### Calculated minimum direct gap and surface energy of films that contain oxygen

The following table contains the minimum direct gap and surface energy of 20 films that contain oxygen. All values are calculated, using PBE in VASP 6.6.1.

```
crystal	crystal structure	film	minimum direct gap (eV)	surface energy (J/m²)
MgZnO2(010)	C2/m	4.6 Å	0.20	1.848
MgTa2O6(001)	P4_2/mnm	9.3 Å	2.63	1.835
Li2AlGaO4(010)	C2/m	4.3 Å	1.92	1.761
LiAlO2(001)	P4_12_12	6.3 Å	3.80	1.519
HfTiO4(100)	C2/m	12.2 Å	2.29	1.463
ZnBi2O6(001)	P4_2/mnm	5.0 Å	0.73	1.442
Al2O3(001)	C2/m	22.0 Å	2.80	1.420
HfO2(100)	P4_2/mnm	7.3 Å	3.93	1.261
GeSnO4(001)	P2_1/c	5.1 Å	1.14	1.141
ZrTiO4(100)	C2/m	15.4 Å	2.06	1.044
SnSiO4(110)	I4_1/amd	4.6 Å	1.73	0.936
SrZrTiPbO6(100)	I-4	8.6 Å	2.53	0.916
ZnO(11-20)	wurtzite	8.2 Å	1.32	0.891
LiO(11-20)	P6_3/mmc	6.3 Å	2.32	0.793
CdMoSnO6(11-20)	P312	10.7 Å	1.91	0.727
TiSiO4(010)	Cmmm	6.4 Å	1.46	0.651
ZnCdO2(11-20)	P3m1	3.4 Å	1.49	0.556
TaBiO4(110)	I4_1/amd	10.6 Å	3.06	0.533
Mg2ZnCdO4(110)	P4mm	11.1 Å	1.63	0.492
Zn2SnO4(010)	Pbam	14.6 Å	1.20	0.417
```

Within this set, the surface energy shows no evident dependence on the minimum direct gap.